Computed Debye temperature, Poisson's ratio, density and longitudinal speed of sound for crystals of space group Cm

Using UPET at the PET-OMAD-S level, the Debye temperature, Poisson's ratio, density and longitudinal speed of sound were worked out for 12 crystals of space group Cm, as the table shows.

| crystal | elastic Debye temperature (K) | Poisson's ratio | density (g/cm³) | longitudinal speed of sound (km/s) |
|---|---|---|---|---|
| Al2InBi2As | 195.8 | 0.3038 | 6.0 | 3.46 |
| Cu2HgSnTeSeS2 | 202.6 | 0.3589 | 6.3 | 3.70 |
| Ga6Sb5P | 251.0 | 0.2705 | 5.4 | 4.05 |
| Si2Ge4SnPb | 258.0 | 0.2824 | 5.5 | 4.14 |
| Si3Ge5SnPb | 275.8 | 0.2823 | 5.3 | 4.37 |
| Al2GaIn2SbAs4 | 269.7 | 0.2837 | 4.9 | 4.39 |
| Si3GeSn2 | 287.7 | 0.3077 | 4.4 | 4.77 |
| HfTa6NbC4 | 374.5 | 0.2906 | 14.0 | 4.99 |
| Al5Ga2As6P | 358.5 | 0.2697 | 4.0 | 5.44 |
| Al6As5P | 382.4 | 0.2747 | 3.5 | 5.84 |
| TaNbMo4P6 | 501.1 | 0.2742 | 8.0 | 6.61 |
| VGaC2 | 497.5 | 0.3460 | 5.1 | 6.99 |

Among these crystals, Cu2HgSnTeSeS2 had the highest Poisson's ratio, at 0.3589, and Al5Ga2As6P the lowest, at 0.2697. There was no obvious pattern connecting the Poisson's ratio to the density in this set. Among the 4 crystals that contain phosphorus, the Poisson's ratio averaged 0.2723, against 0.3069 among the rest. Although the Poisson's ratio of Al6As5P (0.2747) was close to that of TaNbMo4P6 (0.2742), their densities differed markedly, at 3.5 g/cm³ and 8.0 g/cm³.